# A computational survey of maximum gap near the Fermi level and defect formation energy in point defects in crystals that contain oxygen

We report the maximum gap near the Fermi level and defect formation energy of 9 point defects in crystals that contain oxygen. All values were obtained from r2SCAN calculations performed with VASP.

| crystal | crystal structure | defect | max. gap near the Fermi level (eV) | defect formation energy (eV) |
|---|---|---|---|---|
| CdO | P4_2/mnm | O interstitial, cell of 33 atoms | 0.353 | 0.924 |
| YAuO2 | P6_3/mmc | O vacancy, cell of 31 atoms | 2.869 | 3.913 |
| Y2TaNbO8 | C2 | H interstitial, cell of 25 atoms | 3.346 | 1.692 |
| BiSbO4 | C2/c | O vacancy (3-fold site), cell of 35 atoms | 2.268 | 3.471 |
| SiO2 | I-42d | O vacancy, cell of 23 atoms | 6.038 | 5.524 |
| Zr3HfO8 | Pmm2 | Zr interstitial, cell of 25 atoms | 2.530 | 3.215 |
| Mg3Zn5O8 | Cm | Mg-on-Zn antisite (site 1 of 4), cell of 32 atoms | 2.265 | −2.530 |
| Na2CdSiO4 | C222_1 | O vacancy (site 2 of 2), cell of 31 atoms | 2.684 | 4.707 |
| NaNO3 | R-3c | N vacancy, cell of 29 atoms | 1.823 | 2.888 |

With some exceptions, the crystals with a higher defect formation energy also show a larger maximum gap near the Fermi level. One departure from the trend concerns the O vacancy in BiSbO4 and the H interstitial in Y2TaNbO8: the defect formation energy of the O vacancy in BiSbO4 is higher (3.471 eV versus 1.692 eV), yet its maximum gap near the Fermi level (2.268 eV) is smaller than that of the H interstitial in Y2TaNbO8 (3.346 eV). Among the crystals considered, the O vacancy in SiO2 has the largest maximum gap near the Fermi level (6.038 eV), while the O interstitial in CdO has the smallest (0.353 eV).

The energies listed correspond to neutral defects, with the pure elements serving as the reservoir for exchanged atoms.